The effective hole mass, effective electron mass, formation energy and mean nearest-neighbour distance of selected crystals that contain silver, as calculated

What follows is a table of effective hole mass, effective electron mass, formation energy and mean nearest-neighbour distance for 13 crystals that contain silver, computed with VASP at the PBEsol level.

```json
[
  {"crystal": "GaAgSeS", "structure": "I2_12_12_1", "hole mass (mₑ)": 0.245, "electron mass (mₑ)": 0.1, "formation energy (eV/atom)": -0.4629, "mean nearest-neighbour distance (Å)": 2.38},
  {"crystal": "MgCuAgSiSe4", "structure": "I-4", "hole mass (mₑ)": 0.283, "electron mass (mₑ)": 0.1, "formation energy (eV/atom)": -0.4952, "mean nearest-neighbour distance (Å)": 2.39},
  {"crystal": "MnAg2GeS4", "structure": "I-42m", "hole mass (mₑ)": 0.667, "electron mass (mₑ)": 0.1, "formation energy (eV/atom)": -0.1557, "mean nearest-neighbour distance (Å)": 2.42},
  {"crystal": "Mg4Ga2Ag2Se7S", "structure": "Pm", "hole mass (mₑ)": 0.472, "electron mass (mₑ)": 0.1, "formation energy (eV/atom)": -0.8281, "mean nearest-neighbour distance (Å)": 2.44},
  {"crystal": "Cs2AgBiI5Br", "structure": "I4mm", "hole mass (mₑ)": 0.312, "electron mass (mₑ)": 0.2, "formation energy (eV/atom)": -1.0749, "mean nearest-neighbour distance (Å)": 3.13},
  {"crystal": "Ag3BrCl2", "structure": "I4/mmm", "hole mass (mₑ)": 0.502, "electron mass (mₑ)": 0.2, "formation energy (eV/atom)": -0.4009, "mean nearest-neighbour distance (Å)": 2.70},
  {"crystal": "CsAg2PS4", "structure": "I-42m", "hole mass (mₑ)": 0.680, "electron mass (mₑ)": 0.2, "formation energy (eV/atom)": -0.4705, "mean nearest-neighbour distance (Å)": 2.34},
  {"crystal": "BeAg2SiO4", "structure": "Pc", "hole mass (mₑ)": 2.721, "electron mass (mₑ)": 0.4, "formation energy (eV/atom)": -1.7882, "mean nearest-neighbour distance (Å)": 1.81},
  {"crystal": "Cs2InAgCl2F4", "structure": "I4/mmm", "hole mass (mₑ)": 1.263, "electron mass (mₑ)": 0.5, "formation energy (eV/atom)": -2.0286, "mean nearest-neighbour distance (Å)": 2.43},
  {"crystal": "Ba2LaAg5Se6", "structure": "C2/m", "hole mass (mₑ)": 0.464, "electron mass (mₑ)": 0.5, "formation energy (eV/atom)": -1.0159, "mean nearest-neighbour distance (Å)": 2.72},
  {"crystal": "ScAgSe2", "structure": "R3m", "hole mass (mₑ)": 0.295, "electron mass (mₑ)": 0.6, "formation energy (eV/atom)": -1.0774, "mean nearest-neighbour distance (Å)": 2.59},
  {"crystal": "Sc4CuAg3O8", "structure": "R-3m", "hole mass (mₑ)": 0.833, "electron mass (mₑ)": 0.6, "formation energy (eV/atom)": -2.3590, "mean nearest-neighbour distance (Å)": 2.01},
  {"crystal": "Cs4NaTa2AgS8", "structure": "F222", "hole mass (mₑ)": 1.728, "electron mass (mₑ)": 2.0, "formation energy (eV/atom)": -1.1438, "mean nearest-neighbour distance (Å)": 2.64}
]
```

A higher formation energy mostly goes together with a smaller effective electron mass in this set, with some exceptions. Set against Mg4Ga2Ag2Se7S, Ag3BrCl2 breaks the pattern: with -0.4009 eV/atom its formation energy is higher than the -0.8281 eV/atom of Mg4Ga2Ag2Se7S, but with 0.2 mₑ its effective electron mass is larger than the 0.1 mₑ of Mg4Ga2Ag2Se7S. Of all entries, MnAg2GeS4 has the highest formation energy, at -0.1557 eV/atom, while Sc4CuAg3O8 has the lowest formation energy, at -2.3590 eV/atom.